Crystals of space group C2/m that contain germanium: lattice parameter b and density of states near the Fermi level

For 6 crystals of space group C2/m that contain germanium, lattice parameter b and density of states near the Fermi level were computed at the r2SCAN level using GPAW and are summarized in the table.

| crystal | b (Å) | DOS within 0.2 eV of the Fermi level (states/eV per atom) |
|---|---|---|
| Na6ZnGe2 | 5.204 | 0.04 |
| Ti2SiGe | 3.669 | 0.51 |
| NbW2Si4Ge2 | 4.618 | 0.27 |
| VW2Si4Ge2 | 4.559 | 0.30 |
| ZrTi2MoGe4 | 3.673 | 0.52 |
| W2MoSi4Ge2 | 4.595 | 0.09 |

The highest density of states near the Fermi level is found for ZrTi2MoGe4, the lowest density of states near the Fermi level for Na6ZnGe2. A larger lattice parameter b is mostly accompanied by a lower density of states near the Fermi level. Compared with W2MoSi4Ge2, NbW2Si4Ge2 has a larger lattice parameter b (4.618 Å against 4.595 Å), while its density of states near the Fermi level is higher (0.27 states/eV per atom against 0.09 states/eV per atom). For VW2Si4Ge2 and W2MoSi4Ge2, lattice parameter b agrees closely (4.559 Å against 4.595 Å), but density of states near the Fermi level does not (0.30 states/eV per atom against 0.09 states/eV per atom).